Crystals that contain aluminium compared by band gaps

VASP calculations with B3LYP gave the band gaps of the 12 crystals that contain aluminium in the table. All crystal structures had been relaxed with PBEsol before these calculations. The mean atomic mass is not a calculated result but follows from the formula.

```
crystal        structure  band gap (eV)  mean atomic mass (u)
Al5Ga3In2Sb10         Pm            1.3                  89.6
Al2In2SbAsP2          Pm            1.4                  67.8
Al4SbAsP2             Pm            1.8                  45.8
Al2SbP             P-4m2            1.9                  51.7
V3Al3N8               Pm            2.0                  24.7
AlGa2In3P6          P31m            2.2                  58.1
Sc5Al3N8            Cmm2            2.2                  26.1
Sc5Al2InN8          Cmm2            2.6                  31.6
Sc2AlBN4            P3m1            4.3                  23.0
AlInO3               R3c            4.5                  38.0
YScAl2O6           P-3m1            6.2                  28.4
Al2O3               R-3c            8.5                  20.4
```

In this table, a higher mean atomic mass usually comes with a smaller band gap. Not every pair fits. Although the mean atomic mass of AlInO3 is higher than that of V3Al3N8 (38.0 u, 24.7 u), its band gap, 4.5 eV, is larger than the 2.0 eV of V3Al3N8. Of all entries, Al2O3 reaches the largest band gap, 8.5 eV, while Al5Ga3In2Sb10 has the smallest band gap, 1.3 eV. If the table is split, the 3 crystals that contain oxygen come to a mean band gap of 6.4 eV, the rest to 2.2 eV.

Whether each of these crystals can actually be made is not settled by such calculations, and some are purely hypothetical.